### Elastic constant C44 and Young's modulus of crystals of space group R3m

For 12 crystals of space group R3m we calculated the elastic constant C44 and Young's modulus with SevenNet-l3i5 in SevenNet, and the table collects those values.

| crystal | C44 (GPa) | Young's modulus (GPa) |
|---|---|---|
| Al3In2As3P2 | 27 | 81.19 |
| Si3GeSn2C4 | 65 | 174.42 |
| Ge4Sn5C | 16 | 48.63 |
| ZrSi7C8 | 13 | 150.51 |
| TaNbCo9Mo | 54 | 173.00 |
| Zn5Te4S | 18 | 51.75 |
| In4SbAs2P | 18 | 52.46 |
| Ti2Ta5SiC6 | 116 | 295.27 |
| Al2GaIn2P5 | 31 | 91.06 |
| TiNbSiC | 79 | 180.10 |
| AlNiCuIr | 36 | 92.49 |
| Si9Sn7 | 22 | 65.05 |

For elastic constant C44, the two ends are Ti2Ta5SiC6 at 116 GPa and ZrSi7C8 at 13 GPa. Now compare elastic constant C44 with Young's modulus: crystals with a higher elastic constant C44 mostly have a higher Young's modulus too. Against the trend, Si9Sn7 has a higher elastic constant C44 than ZrSi7C8, 22 GPa against 13 GPa, and a Young's modulus that is lower, 65.05 GPa against 150.51 GPa. The 5 crystals that contain silicon have a mean elastic constant C44 of 59 GPa, and the rest have one of 29 GPa.